Computed values of mean nearest-neighbour distance and density of states near the Fermi level for crystals of space group Imm2

The mean nearest-neighbour distance and density of states near the Fermi level of 12 crystals of space group Imm2 were calculated with SCAN by means of VASP. The values are reported in the table below.

```
crystal	mean nearest-neighbour distance (Å)	DOS within 0.2 eV of the Fermi level (states/eV per atom)
Fe3CoB4	1.94	0.38
TaCrN2	2.11	0.51
TaMoN2	2.18	0.33
TiTaN2	2.18	0.65
TaNbN2	2.23	0.05
Hf2CoNi2Si4	2.37	0.61
TiVP2	2.42	0.53
Ge9Sn	2.48	0.02
Si3GeSn2	2.48	0.05
NiCuRu	2.49	1.34
Ge5SnPb4	2.71	0.14
GeSn2Pb3	2.82	0.20
```

Within this set of crystals, the mean nearest-neighbour distance shows no evident dependence on the density of states near the Fermi level.